In this round I calculated elastic constant C44, longitudinal speed of sound, elastic constant C12 and Young's modulus for 11 crystals that contain lithium using VASP 6.6.1 with PBEsol, and I list the values here.

```
crystal	structure	C44 (GPa)	longitudinal speed of sound (km/s)	C12 (GPa)	Young's modulus (GPa)
LiSb	P4/mmm	6	3.549	5.7	39.21
KLiZnTe2	I-4m2	7	2.953	6.7	28.92
RbLiS	P4/nmm	14	4.054	13.2	41.75
LiHgAs3O6	R3	8	2.985	22.5	28.51
NaLi2P	Heusler	34	6.539	23.9	72.34
LiZnSb	half-Heusler	35	4.093	32.8	72.37
LiHgAs	half-Heusler	30	3.375	39.5	65.74
LiNbS2	P6_3/mmc	54	6.232	54.1	152.62
LiAlAg2	Heusler	64	4.466	74.9	98.37
LiOsO3	R3c	117	5.881	76.0	225.60
LiFePt2	P4/mmm	78	4.271	139.4	166.03
```

I see a general tendency for a higher longitudinal speed of sound to go with a higher Young's modulus. I note an exception in NaLi2P compared with LiFePt2: its longitudinal speed of sound is higher (6.539 km/s versus 4.271 km/s), while its Young's modulus is lower (72.34 GPa versus 166.03 GPa). NaLi2P comes out with the highest longitudinal speed of sound in the table, 6.539 km/s, while the lowest longitudinal speed of sound, 2.953 km/s, belongs to KLiZnTe2.